**Crystals that contain selenium, density and elastic constant C13**

9 crystals that contain selenium, density and elastic constant C13. All values calculated with r2SCAN in GPAW.

```
crystal     structure  density (g/cm³)  C13 (GPa)
NaCuSe         P4/nmm             4.88      31.47
Zn3HgSeS3        P3m1             5.47      43.90
BaCu2Se2       I4/mmm             6.48      43.74
ZnCd2Te2Se       P3m1             5.64      30.78
Ga2TeSe2       I4_1md             4.86      11.75
TlSe           I4/mcm             8.06      15.45
HgSe         wurtzite             7.78      35.31
MgZnSe2         P-6m2             4.37      36.21
ZnCd2Se3        I-4m2             5.48      48.59
```

The highest elastic constant C13 belongs to ZnCd2Se3, at 48.59 GPa. The lowest belongs to Ga2TeSe2, at 11.75 GPa. No clear connection between density and elastic constant C13 is apparent here. For NaCuSe and Ga2TeSe2, density is almost the same (4.88 g/cm³, 4.86 g/cm³), while elastic constant C13 is clearly not (31.47 GPa, 11.75 GPa). Mean elastic constant C13: 39.87 GPa for the 4 crystals that contain zinc, 27.54 GPa for the rest.